This entry holds the density and mean nearest-neighbour distance of 7 crystals that contain selenium, as calculated with optB88-vdW in CP2K 2026.2. Unlike the other columns, the mean atomic mass is taken from the formula rather than calculated.

```
crystal             mean atomic mass (u)  density (g/cm³)  mean nearest-neighbour distance (Å)
PtSeS (I2_12_12_1)                   102            8.083                               2.3714
Ga5CuSe8 (F-43m)                      75            5.417                               2.5107
SiSeS (Ima2)                          46            2.878                               2.2065
ZrTeSe (P6_3mc)                       99            5.652                               2.8047
Hf5Se4 (I4/m)                        134           10.424                               2.7760
Pb2TeSe (R-3m)                       155            7.647                               3.2128
Hf3Se2S4 (C2/m)                       91            6.476                               2.5704
```

Broadly, a larger mean nearest-neighbour distance comes with a higher mean atomic mass in this table, although the pattern is not strict. For Hf3Se2S4 and PtSeS the order is different: Hf3Se2S4 has the larger mean nearest-neighbour distance (2.5704 Å versus 2.3714 Å), while its mean atomic mass (91 u) is lower than that of PtSeS (102 u). The mean nearest-neighbour distance is largest for Pb2TeSe, with 3.2128 Å, and smallest for SiSeS, with 2.2065 Å.